Table of density of states near the Fermi level, substitution energy and change in volume per atom for point defects in crystals that contain iron

For 9 point defects in crystals that contain iron I computed the density of states near the Fermi level, substitution energy and change in volume per atom with PBEsol. The calculations were carried out in GPAW, and the table summarizes the results.

| crystal | crystal structure | defect | DOS within 0.4 eV of the Fermi level (states/eV per atom) | substitution energy (eV) | change in volume (%) |
|---|---|---|---|---|---|
| LaCeFe2Si2 | P4mm | Ba-doped, cell of 24 atoms | 1.389 | 1.401 | 2.39 |
| FeNiAs4 | R-3m | Ru-doped, cell of 24 atoms | 0.557 | -0.102 | 1.51 |
| FeCu2GeS4 | I-42m | Ga-doped, cell of 32 atoms | 0.384 | -0.799 | 0.12 |
| LiFeP | P4/nmm | Cl-doped, cell of 24 atoms | 0.448 | 1.544 | 0.00 |
| TaFe2 | cubic Laves | Nb-doped, cell of 24 atoms | 1.240 | 0.193 | -0.07 |
| ScFe2 | cubic Laves | Mg-doped, cell of 24 atoms | 0.868 | 1.125 | -0.52 |
| Fe2As | P4/nmm | Cu-doped, cell of 24 atoms | 0.996 | 0.737 | -0.74 |
| Ta3Fe | Fm-3m | V-doped, cell of 32 atoms | 0.818 | 0.203 | -0.84 |
| Zr2V3Fe | R-3m | Mo-doped, cell of 24 atoms | 0.973 | 0.349 | -1.63 |

Across this set, the density of states near the Fermi level does not follow the change in volume per atom in any clear way. All defects are neutral, and their energies refer to atoms exchanged with the pure elements.